## Summary of maximum gap near the Fermi level and distance to the site's neighbours for point defects in crystals that contain boron

Listed below are 7 point defects in crystals that contain boron together with their maximum gap near the Fermi level and distance to the site's neighbours. Each value comes from a calculation with r2SCAN+rVV10 in the unnamed plane-wave code.

```
crystal,crystal structure,defect,max. gap near the Fermi level (eV),mean distance to neighbours (Å)
AlInB2P4,Amm2,"Si-doped, cell of 32 atoms",0.391,2.2717
AlB2PN2,Cm,5% O,0.761,1.4165
AlBAs2,P-4m2,25% Si,0.790,2.3723
BP,R3m,"C-doped, cell of 50 atoms",0.965,1.5525
BN,P-6m2,12.5% Au,1.281,2.1600
BaBBiS4,P-1,"Zn-doped, cell of 42 atoms",1.912,2.1934
GaBO3,R-3c,"Si-doped, cell of 40 atoms",4.135,1.6696
```

The maximum gap near the Fermi level does not follow the distance to the site's neighbours in any clear way across this set. The mean distance to the site's neighbours is 1.7469 Å for the 3 crystals that contain phosphorus, and 2.0988 Å for all the others. The distance to the site's neighbours ranges from 1.4165 Å for AlB2PN2 with 5% O to 2.3723 Å for AlBAs2 with 25% Si.